Minimum direct gap, density and formation energy in a set of crystals of three elements

The values in the following table are minimum direct gap, density and formation energy for 10 crystals of three elements, all computed with r2SCAN in VASP.

| crystal | structure | minimum direct gap (eV) | density (g/cm³) | formation energy (eV/atom) |
|---|---|---|---|---|
| LiAlO2 | I4_1/amd | 7.465 | 3.5 | -3.004 |
| CaPbF6 | Fm-3m | 4.409 | 3.7 | -2.906 |
| ZrZnO3 | I4/mcm | 1.096 | 5.5 | -2.469 |
| K2PtF4 | P4/mmm | 2.122 | 4.6 | -2.319 |
| K2MoO4 | spinel | 5.025 | 3.2 | -2.278 |
| LaSc3N4 | P-43m | 2.462 | 4.2 | -1.701 |
| Pb3TeSe2 | P-3m1 | 0.809 | 8.1 | -0.618 |
| CsBaH3 | cubic perovskite | 2.550 | 3.3 | -0.402 |
| GaIn2N3 | I-4m2 | 0.328 | 6.7 | -0.256 |
| Ag2SeBr6 | Fm-3m | 1.520 | 5.0 | -0.159 |

The density is highest for Pb3TeSe2, with 8.1 g/cm³, and lowest for K2MoO4, with 3.2 g/cm³. On the whole, the density falls as the minimum direct gap rises: where the minimum direct gap is larger, the density is mostly lower. The tendency does not hold for LiAlO2 and K2MoO4. Although LiAlO2 has the larger minimum direct gap, 7.465 eV compared with 5.025 eV, its density of 3.5 g/cm³ is higher than the 3.2 g/cm³ of K2MoO4.